# Calculated work function and surface energy of films that contain magnesium

The table lists the work function and surface energy of 11 films that contain magnesium, calculated with PBEsol in GPAW 26.7.0.

| crystal | crystal structure | film | work function (eV) | surface energy (J/m²) |
|---|---|---|---|---|
| Mg2PtSi(10-10) | P6_3/mmc | 3.7 Å | 3.366 | 1.4 |
| MgTiNi2Bi2(11-20) | R3m | 6.4 Å | 4.284 | 1.2 |
| MgAgN(010) | Pnma | 7.1 Å | 4.317 | 1.2 |
| MgCdAg2(110) | Heusler | 7.0 Å | 4.321 | 1.0 |
| MgAl(001) | Fd-3m | 6.4 Å | 4.001 | 0.9 |
| Mg3Cd(10-11) | P6_3/mmc | 3.7 Å | 3.605 | 0.9 |
| Mg5In(10-10) | P-62m | 14.4 Å | 3.500 | 0.8 |
| Mg2CdAu(110) | Heusler | 7.1 Å | 4.093 | 0.8 |
| MgIn(110) | P4/mmm | 4.6 Å | 3.833 | 0.7 |
| Mg3Sn(0001) | P6_3/mmc | 15.6 Å | 3.734 | 0.6 |
| MgHg2(110) | I4/mmm | 10.8 Å | 4.021 | 0.4 |

Of all the entries, MgCdAg2(110) has the largest work function, at 4.321 eV. The smallest is that of Mg2PtSi(10-10), at 3.366 eV. In this table the work function and the surface energy show no clear relation.